# Computed electron affinity and minimum direct gap for a set of films with (11-20) faces

The table below lists the electron affinity and minimum direct gap of 18 films with (11-20) faces. All values were calculated with PBEsol in VASP.

```
crystal            crystal structure                    film  electron affinity (eV)  minimum direct gap (eV)
Hg5Te2Se2S(11-20)                R3m                   8.8 Å                   4.536                    0.609
MgTe(11-20)                 wurtzite                  13.7 Å                   3.326                    2.587
ZnTe(11-20)                   P6_422                   7.8 Å                   3.810                    0.582
Zn4TeS3(11-20)                  P3m1                   9.8 Å                   3.605                    1.690
GaBN2(11-20)                     R3m                   8.6 Å                   3.263                    2.125
Mg2ZnO3(11-20)                 P-3m1                   9.0 Å                   3.368                    1.437
NaYS2(11-20)                    R-3m                   9.8 Å                   2.919                    1.814
ZnCd4Te5(11-20)                  R3m                   6.8 Å                   3.709                    1.551
MgCdS2(11-20)                    R3m                   6.1 Å                   3.680                    2.394
MgPbSeS(11-20)                   R3m                   4.0 Å                   2.856                    2.685
CdS(11-20)                  wurtzite                  12.4 Å                   4.436                    1.636
AlGa2P2N(11-20)                 P3m1                   5.5 Å                   4.760                    0.629
MgCdAsCl(11-20)                 P3m1                   4.4 Å                   4.113                    1.494
In2PN(11-20)                    P3m1                   5.7 Å                   4.629                    0.682
MgCd3Te4(11-20)                  R3m                   9.2 Å                   3.769                    1.662
LaGaO3(11-20)                   R-3c                   5.5 Å                   3.012                    3.042
SrAl2Si2(11-20)                    –  8 Å, Sr at the surface                   3.296                    0.790
AlAuO2(11-20)                   R-3m                   5.8 Å                   4.005                    0.754
```

At the upper end of the electron affinity values is AlGa2P2N(11-20), with 4.760 eV. At the lower end is MgPbSeS(11-20), with 2.856 eV. In most cases, a larger minimum direct gap goes together with a smaller electron affinity. One exception: MgCd3Te4(11-20) has a larger minimum direct gap than SrAl2Si2(11-20) (1.662 eV against 0.790 eV), while the electron affinity of MgCd3Te4(11-20) is larger (3.769 eV against 3.296 eV). The mean electron affinity is 4.217 eV for the 3 crystals that contain nitrogen, and 3.629 eV for all the others.